Calculated shear modulus and mean nearest-neighbour distance of crystals that contain nitrogen

For 11 crystals that contain nitrogen, the table shows shear modulus and mean nearest-neighbour distance. These are results of PET-OMat-S calculations run in UPET 0.3.1.

\begin{tabular}{lrrr}
\hline
crystal & structure & shear modulus (GPa) & mean nearest-neighbour distance (Å) \\
\hline
VWN2 & P6\_3/mmc & 252.01 & 2.10 \\
VMoN2 & P312 & 224.57 & 2.11 \\
Ta2WCN2 & P-6m2 & 192.46 & 2.20 \\
CrWMo6N8 & Pm & 192.16 & 2.14 \\
YAl10InN12 & P-1 & 152.39 & 2.00 \\
B3P2N & P3m1 & 145.46 & 1.77 \\
ZrSiGe4N8 & C2/m & 136.39 & 1.94 \\
Y4PN3 & Pm-3m & 86.86 & 2.57 \\
Hf2Ta3N5 & R-3m & 85.43 & 2.23 \\
Mn3Co3Ni2N2 & P4mm & 66.05 & 2.02 \\
Hf3Si3N8 & P-6 & 43.26 & 1.84 \\
\hline
\end{tabular}

Knowing the mean nearest-neighbour distance of a crystal in this table says little about its shear modulus. The smallest mean nearest-neighbour distance is that of B3P2N, 1.77 Å. The largest is that of Y4PN3, 2.57 Å.